### Computed minimum direct gaps of crystals that contain titanium

For 11 crystals that contain titanium, we calculated the minimum direct gaps with PW91 in GPAW, and the results are collected below. Before these calculations, all structures had been relaxed using PBE. The mean atomic mass was worked out from the formula of each crystal, not from the calculations.

```
crystal,structure,mean atomic mass (u),minimum direct gap (eV)
TiSiO4,P2,23,3.86
MgTiO3,C2/c,24,3.94
MgTiO3,R-3,24,3.58
ZrHfTi2O8,I-4m2,41,3.44
NaTi2BiO6,P4mm,42,2.45
NaZrTiBiO6,Cm,47,3.15
HfTiO4,Cmmm,48,2.18
SrZrTiPbO6,Pmm2,53,2.66
TiSnPb2O6,P4mm,68,2.34
TiSnPb2O6,Amm2,68,1.99
HfTiPb2O6,Pmm2,74,2.38
```

A larger minimum direct gap tends to go with a lower mean atomic mass, although not in every case. This does not hold for HfTiPb2O6 and HfTiO4. The minimum direct gap of HfTiPb2O6 is larger (2.38 eV against 2.18 eV), but its mean atomic mass of 74 u is higher than the 48 u of HfTiO4. The minimum direct gap ranges from 1.99 eV for TiSnPb2O6 (Amm2) up to 3.94 eV for MgTiO3 (C2/c).